This table gives calculated values of the density of states near the Fermi level and work function for 15 films that contain titanium. The calculations were carried out with WC in Quantum ESPRESSO. The atomic positions and cell shapes were optimized in advance with another method, PBE.

| crystal | crystal structure | film | DOS within 0.2 eV of the Fermi level (states/eV per atom) | work function (eV) |
|---|---|---|---|---|
| TiTa(0001) | – | 9 Å, Ta at the surface | 1.79 | 5.00 |
| TiNb(0001) | – | 9 Å, Nb at the surface | 1.88 | 4.90 |
| HfTiSi4(010) | Amm2 | 7.2 Å | 0.71 | 4.56 |
| TiCuSb(11-20) | P6_3/mmc | 9.0 Å | 1.09 | 4.28 |
| TiGe2(001) | Fddd | 11.0 Å | 0.76 | 4.17 |
| Zr2TiNiSi4(100) | – | 8 Å, Ni at the surface | 0.55 | 4.10 |
| HfTiSi2(010) | Pmc2_1 | 15.4 Å | 0.62 | 3.96 |
| TiAg(0001) | – | 9 Å, Ag at the surface | 1.08 | 3.93 |
| Zr2TiNbSi4(100) | – | 8 Å, Nb at the surface | 0.66 | 3.92 |
| TiPtSi2(100) | Pmn2_1 | 7.1 Å | 0.62 | 3.85 |
| ZrTiSi2(100) | – | 8 Å, Ti at the surface | 0.58 | 3.76 |
| TiSi(010) | Cmmm | 12.6 Å | 0.69 | 3.64 |
| Ti2N(001) | rutile | 9.1 Å | 0.89 | 3.21 |
| TiN(001) | rock salt | 14.9 Å | 0.47 | 2.96 |
| HfTiCN(110) | P4/mmm | 4.4 Å | 0.33 | 2.93 |

The density of states near the Fermi level and the work function tend to rise together: most crystals with a higher density of states near the Fermi level also have a larger work function. The comparison of Ti2N(001) with Zr2TiNiSi4(100) runs against this pattern. Although Ti2N(001) has a higher density of states near the Fermi level (0.89 states/eV per atom versus 0.55 states/eV per atom), its work function of 3.21 eV is smaller than that of Zr2TiNiSi4(100) (4.10 eV). Among the crystals in the table, TiNb(0001) has the highest density of states near the Fermi level, at 1.88 states/eV per atom, and HfTiCN(110) the lowest, at 0.33 states/eV per atom.